In this example, SIESTA and vdW-DF-C09 were used to calculate the work function and density of states near the Fermi level for 11 films with (010) faces, and the results are collected in the table below. For the geometry, the structures were taken as relaxed earlier with PBEsol.

\begin{tabular}{lrrrr}
\hline
crystal & crystal structure & film & work function (eV) & DOS within 0.2 eV of the Fermi level (states/eV per atom) \\
\hline
Si5C3(010) & Cm & 4.8 Å & 4.7 & 0.11 \\
Cu2GeTe3(010) & – & 13 Å, Te at the surface & 4.6 & 0.16 \\
Al3Ag(010) & R-3m & 8.7 Å & 3.9 & 0.36 \\
PdPtSiGe(010) & Pmc2\_1 & 12.2 Å & 4.3 & 0.38 \\
Ti2SiGe(010) & Cmmm & 4.3 Å & 3.5 & 0.47 \\
TiSi2(010) & Fddd & 10.2 Å & 4.5 & 0.56 \\
ZrRuP(010) & Pnma & 3.9 Å & 3.9 & 0.78 \\
HfTiSi4(010) & Amm2 & 5.4 Å & 4.4 & 0.81 \\
Zr2ZnAl2Ni(010) & C2/m & 7.6 Å & 3.8 & 0.91 \\
RuWO4(010) & Cmmm & 3.4 Å & 5.9 & 1.07 \\
TaW3(010) & Cmmm & 4.5 Å & 4.5 & 1.11 \\
\hline
\end{tabular}

Within this table, knowing the density of states near the Fermi level of a crystal does not help to predict its work function in any clear way. A quick scan shows that the work function ranges from 3.5 eV for Ti2SiGe(010) up to 5.9 eV for RuWO4(010).